In this example we look at 16 crystals of space group P3m1 that contain sulfur. For each of them the table gives the mean nearest-neighbour distance, band gap and density, all calculated with PBEsol using VASP.

| crystal | mean nearest-neighbour distance (Å) | band gap (eV) | density (g/cm³) |
|---|---|---|---|
| HgPb3Te3S | 2.972 | 0.00 | 7.0 |
| Cd3HgTe3S | 2.705 | 0.00 | 6.2 |
| Mg8Hg4Te7Se4S | 2.649 | 0.30 | 5.1 |
| Cd3Hg3Se5S | 2.621 | 0.00 | 6.7 |
| Cu2GeTe2S | 2.602 | 0.00 | 7.0 |
| Cd2HgTeS2 | 2.577 | 0.00 | 6.1 |
| Hg8Se3S5 | 2.568 | 0.00 | 7.8 |
| CdHgS2 | 2.534 | 0.16 | 6.2 |
| MnCrSeS | 2.478 | 0.00 | 5.7 |
| Mg8Se3S5 | 2.466 | 2.59 | 2.6 |
| Zn3TeS2 | 2.365 | 0.24 | 4.9 |
| Zn4CdS5 | 2.337 | 1.41 | 4.4 |
| Cu6TeSe3S2 | 2.336 | 0.00 | 6.0 |
| ZrMoCS | 2.304 | 0.00 | 7.0 |
| In2CS | 2.269 | 0.00 | 5.5 |
| RbLiSO | 2.102 | 0.76 | 2.6 |

As a rule of thumb for this table, a larger band gap mostly comes with a lower density, even if not every pair of crystals follows it. We should not expect the rule to hold for every pair. For CdHgS2 and In2CS, the band gap values are 0.16 eV and 0.00 eV, so CdHgS2 has the larger one, but the density values are 6.2 g/cm³ and 5.5 g/cm³, and the density of CdHgS2 is higher. Among the crystals listed, 7 contain mercury. Their density averages 6.4 g/cm³, compared with 5.1 g/cm³ for the others.